# Elastic constant C44 and phonon-limited resistivity at 300 K of crystals of space group P4/nmm

Values of elastic constant C44 and phonon-limited resistivity at 300 K for 11 crystals of space group P4/nmm. They were calculated in the unnamed plane-wave code with PBEsol.

| crystal | C44 (GPa) | resistivity from phonons at 300 K (μΩ cm) |
|---|---|---|
| ZrTiSi | 88.5 | 35.9 |
| TaSiSb | 107.4 | 27.8 |
| HfNbN | 106.0 | 24.5 |
| VSiGe | 178.4 | 12.7 |
| TiV2N | 59.5 | 33.8 |
| HfTiSi | 95.2 | 33.7 |
| ZrPtGe2 | 87.2 | 30.5 |
| NiIrGe | 10.3 | 73.1 |
| HfTiC2 | 167.7 | 20.4 |
| ZrAg | 78.0 | 14.7 |
| LaGaRu | 5.0 | 52.8 |

The highest elastic constant C44 is that of VSiGe, at 178.4 GPa. The lowest elastic constant C44 is that of LaGaRu, at 5.0 GPa. Phonon-limited resistivity at 300 K and elastic constant C44 tend to move in opposite directions. Where the phonon-limited resistivity at 300 K is higher, the elastic constant C44 is mostly lower. TaSiSb goes against this: its phonon-limited resistivity at 300 K is higher than that of ZrAg (27.8 μΩ cm against 14.7 μΩ cm), yet its elastic constant C44 is higher (107.4 GPa against 78.0 GPa).